# A comparison of effective hole mass and mean nearest-neighbour distance among crystals that contain lutetium

Here we give the effective hole mass and mean nearest-neighbour distance for 17 crystals that contain lutetium. These are calculated values, obtained with PBE in CP2K 2026.2.

```
crystal	structure	hole mass (mₑ)	mean nearest-neighbour distance (Å)
LuNiP	half-Heusler	0.2	2.5433
Lu2CdSe4	spinel	0.3	2.7360
LuTlO2	R-3m	0.5	2.4360
Cs2LaLuS4	C2/m	0.6	2.9507
Lu2ScAlO6	P4/mmm	0.8	2.0348
LaLu2YO6	P4/mmm	0.8	2.2804
RbLuO2	R-3m	0.9	2.4453
Lu2SO2	P-3m1	0.9	2.3447
LaLuAl2O6	R32	1.0	1.9971
LaLuO3	P3m1	1.1	2.2941
LuAlBi2O6	R3	1.3	2.0230
LuTaO4	P-4m2	1.5	2.0725
LuNbO4	P-4m2	1.5	2.0773
LuGaAg2O4	P1	2.1	2.0848
Lu2InSbO6	R3	2.4	2.2035
LuNbSi2O8	I-4m2	3.1	1.7274
LuScAlBiO6	R3	4.1	2.0469
```

Sorting the table by mean nearest-neighbour distance shows the effective hole mass mostly decreasing as the mean nearest-neighbour distance increases. The trend has exceptions. Lu2InSbO6 has a larger mean nearest-neighbour distance than LaLuAl2O6 (2.2035 Å against 1.9971 Å), yet its effective hole mass, 2.4 mₑ, is larger than that of LaLuAl2O6, 1.0 mₑ. LuNbSi2O8 and Cs2LaLuS4 mark the lower and upper limits of the mean nearest-neighbour distance, with 1.7274 Å and 2.9507 Å respectively. With almost equal mean nearest-neighbour distance, 2.0773 Å for LuNbO4 and 2.0469 Å for LuScAlBiO6, the two crystals still differ clearly in effective hole mass: 1.5 mₑ and 4.1 mₑ.